Crystals that contain nickel: calculated formation energy and elastic constant C13

For 14 crystals that contain nickel, the formation energy and elastic constant C13 listed in the table are results of calculations carried out with MACE at the MACE-MPA-0 level.

```
crystal     structure  formation energy (eV/atom)  C13 (GPa)
CoNiSn2        P6/mmm                       -0.17      65.73
In2Ni3Au         I4mm                       -0.04      83.14
Ni4CuPdSn2       R-3m                       -0.19      92.96
SmNiPtSi2        I4mm                       -0.87      95.92
TiGaNiCu         P4mm                       -0.27     105.38
FeNi2       CdI2 type                       -0.02     108.31
Ni4PtSi3           R3                       -0.45     111.21
AlNiRu           P3m1                       -0.20     122.48
CoNiMo2          P3m1                        0.23     123.20
NiPtRuSi6        P3m1                       -0.37     138.35
Al4NiCu2Pt     P4/mmm                       -0.50     148.46
FeNi6Sn        P4/mmm                       -0.13     150.43
Ni3IrSi4           R3                       -0.49     154.78
MnFeNi3Pt3       P4mm                       -0.19     169.75
```

Across the table, the formation energy and the elastic constant C13 appear largely unrelated. Those 3 crystals in the table that contain iron show a mean elastic constant C13 of 142.83 GPa, the rest one of 112.87 GPa.